Calculated minimum direct gaps of crystals of space group Cm

For 7 crystals of space group Cm, the table gives the minimum direct gaps. The calculations used r2SCAN as implemented in GPAW. The column for mean atomic mass is derived from the formula alone.

| crystal | minimum direct gap (eV) | mean atomic mass (u) |
|---|---|---|
| Zn2Hg3Se2S3 | 0.44 | 99 |
| AlB3P2N2 | 1.09 | 19 |
| Zr2HfTiO8 | 3.50 | 45 |
| Mg2Zn5CdO8 | 1.33 | 38 |
| Al6AsN5 | 0.37 | 26 |
| ScAl2B5As8 | 0.41 | 47 |
| BaZr2PbO6 | 4.34 | 62 |

The minimum direct gap is largest for BaZr2PbO6 and smallest for Al6AsN5. In this set, the mean atomic mass does not follow the minimum direct gap in any clear way. The 3 crystals that contain oxygen have a mean minimum direct gap of 3.06 eV. The others have a mean of 0.58 eV.